Calculated values of transverse speed of sound, elastic constant C11 and minimum optical phonon frequency across crystals that contain aluminium

For 8 crystals that contain aluminium, the table reports the transverse speed of sound, elastic constant C11 and minimum optical phonon frequency. All entries come from MACE-MPA-0 calculations that we run in MACE 0.3.16.

| crystal | transverse speed of sound (km/s) | C11 (GPa) | min. optical phonon at Γ (cm⁻¹) |
|---|---|---|---|
| LiAlO2 (R-3m) | 5.67 | 417.2 | 247.76 |
| TiAlN2 (P-4m2) | 4.46 | 308.9 | 213.55 |
| CaLaAlO4 (I4mm) | 4.11 | 260.1 | 126.77 |
| Al2AsP (R3m) | 3.59 | 152.1 | 95.79 |
| Al5Ni (P4/mmm) | 3.07 | 146.0 | 72.01 |
| AlCoCu2 (R3m) | 2.68 | 208.7 | 86.93 |
| AlGaAg2S4 (I-4) | 2.12 | 74.9 | 40.11 |
| AlAgTe2 (R3m) | 1.31 | 45.0 | 29.05 |

With 247.76 cm⁻¹, LiAlO2 reaches the highest minimum optical phonon frequency of the set. AlAgTe2 marks the other end with 29.05 cm⁻¹. The transverse speed of sound and the minimum optical phonon frequency follow a common trend: where the transverse speed of sound is higher, the minimum optical phonon frequency is usually higher too. One exception is Al5Ni: its transverse speed of sound is higher than that of AlCoCu2 (3.07 km/s against 2.68 km/s), yet its minimum optical phonon frequency is lower (72.01 cm⁻¹ against 86.93 cm⁻¹).